### The effective electron mass, effective hole mass and band gap of crystals of three elements

The following table gathers the effective electron mass, effective hole mass and band gap of 6 crystals of three elements. All values come from calculations with vdW-DF, carried out in SIESTA. The crystal structures used here had been relaxed beforehand with r2SCAN.

| crystal | structure | electron mass (mₑ) | hole mass (mₑ) | band gap (eV) |
|---|---|---|---|---|
| ZrHfO4 | R-3m | 0.939 | 0.731 | 3.5 |
| MgCd2Se3 | Cmc2_1 | 0.130 | 0.372 | 1.5 |
| HfTiO4 | R-3m | 1.059 | 0.659 | 1.6 |
| HfSnO4 | R-3m | 0.374 | 1.123 | 2.4 |
| HfSiO4 | R-3m | 0.879 | 0.966 | 1.8 |
| ZrHf3O8 | P1 | 1.484 | 2.485 | 3.9 |

In most cases, a crystal with a larger band gap also has a larger effective hole mass, though this should be read as a tendency rather than a strict rule. The tendency does not hold for ZrHfO4 and HfSnO4. With a larger band gap (3.5 eV against 2.4 eV), ZrHfO4 still has a smaller effective hole mass (0.731 mₑ against 1.123 mₑ). The band gap is largest for ZrHf3O8, where it reaches 3.9 eV, and smallest for MgCd2Se3, where it comes to 1.5 eV.